## Change in volume per atom and distance to the site's neighbours of point defects in crystals that contain aluminium

The table below lists the change in volume per atom and distance to the site's neighbours of 14 point defects in crystals that contain aluminium, which I calculated with PBE in the unnamed plane-wave code.

| crystal | crystal structure | defect | change in volume (%) | mean distance to neighbours (Å) |
|---|---|---|---|---|
| Hf4AlN3 | P6_3/mmc | 16.7% Si | -0.6 | 3.0392 |
| Al13Os4 | C2/m | 7.69% Sn | 2.6 | 2.9405 |
| ScAl | CsCl type | Au-doped, cell of 32 atoms | 0.5 | 2.9304 |
| Al | fcc | Cd-doped, cell of 27 atoms | 1.7 | 2.9073 |
| Al2CuAg | P2/m | 6.25% Ge, +2.4% biaxial strain in the (001) plane | 0.2 | 2.8588 |
| Al4Ga4Sb5As3 | Cm | Sn-doped, cell of 32 atoms | 1.8 | 2.8119 |
| NbAl10Mo | R-3 | Mn-doped, cell of 48 atoms | -0.6 | 2.7814 |
| LuAl7Au3 | R-3c | Cd-doped, cell of 44 atoms | 0.8 | 2.7018 |
| Al4Cu3 | C2/m | B-doped, cell of 35 atoms | -0.6 | 2.6677 |
| Zn2Al3InO8 | Cm | Au-doped, cell of 28 atoms | 2.0 | 2.2222 |
| V2AlO4 | I4_1/amd | Nb-doped, cell of 28 atoms | 1.4 | 2.1447 |
| Al2In3N5 | R3m | Sn-doped, cell of 40 atoms | 0.4 | 2.0979 |
| MnAlO3 | P-1 | Sn-doped, cell of 30 atoms | 2.5 | 2.0692 |
| LaYAl2O6 | R32 | Si-doped, cell of 40 atoms | -0.8 | 1.8164 |

Al13Os4 with 7.69% Sn had the largest change in volume per atom in the table (2.6 %), and Si-doped LaYAl2O6 had the smallest change in volume per atom (-0.8 %). The distance to the site's neighbours did not follow the change in volume per atom in any clear way here.